### Table of distance to the site's neighbours, substitution energy and gap between filled and empty levels for bismuth-doped crystals that contain arsenic

The 10 bismuth-doped crystals that contain arsenic in the table below were calculated with r2SCAN in VASP, and for each we give the distance to the site's neighbours, substitution energy and gap between filled and empty levels.

| crystal | crystal structure | defect | mean distance to neighbours (Å) | substitution energy (eV) | gap between filled and empty levels (eV) |
|---|---|---|---|---|---|
| In2SbAs | P3m1 | Bi-doped, cell of 36 atoms | 2.8622 | 0.4 | 0.0 |
| Al4SbAs3 | Pmm2 | Bi-doped, cell of 32 atoms | 2.6744 | 0.6 | 1.0 |
| Ga3CuAs2Te2 | P-4m2 | Bi-doped, cell of 32 atoms | 2.6686 | 1.1 | 0.2 |
| CdSnAs2 | I-42d | Bi-doped, cell of 32 atoms | 2.7804 | 1.2 | 0.0 |
| MgSnAsP | I2_12_12_1 | Bi-doped, cell of 32 atoms | 2.7450 | 1.3 | 0.0 |
| Ga3AlAs4 | P3m1 | Bi-doped, cell of 32 atoms | 2.6276 | 1.4 | 0.7 |
| ZnSiAs2 | I-42d | Bi-doped, cell of 32 atoms | 2.7376 | 1.7 | 0.0 |
| AlAs | zinc blende | Bi-doped, cell of 54 atoms | 2.6379 | 1.8 | 1.6 |
| BAs | zinc blende | Bi-doped, cell of 54 atoms | 2.2541 | 2.7 | 1.3 |
| TaAs | I4_1md | Bi-doped, cell of 36 atoms | 2.7559 | 3.1 | 0.0 |

For Bi-doped Ga3AlAs4 and Bi-doped AlAs the distance to the site's neighbours is nearly the same, 2.6276 Å and 2.6379 Å, whereas the gap between filled and empty levels differs clearly: 0.7 eV for Bi-doped Ga3AlAs4 and 1.6 eV for Bi-doped AlAs. The distance to the site's neighbours and the gap between filled and empty levels largely run against each other here: a larger distance to the site's neighbours usually comes with a smaller gap between filled and empty levels.

The trend does not hold for Bi-doped Al4SbAs3 and Bi-doped Ga3CuAs2Te2. Although the distance to the site's neighbours of Bi-doped Al4SbAs3 is larger (2.6744 Å versus 2.6686 Å), its gap between filled and empty levels (1.0 eV) is larger than that of Bi-doped Ga3CuAs2Te2 (0.2 eV). The mean gap between filled and empty levels is 1.1 eV among the 3 entries that contain aluminium and 0.2 eV among those that do not. We treat the defects as neutral and take their energies with respect to exchanging atoms with the pure elements.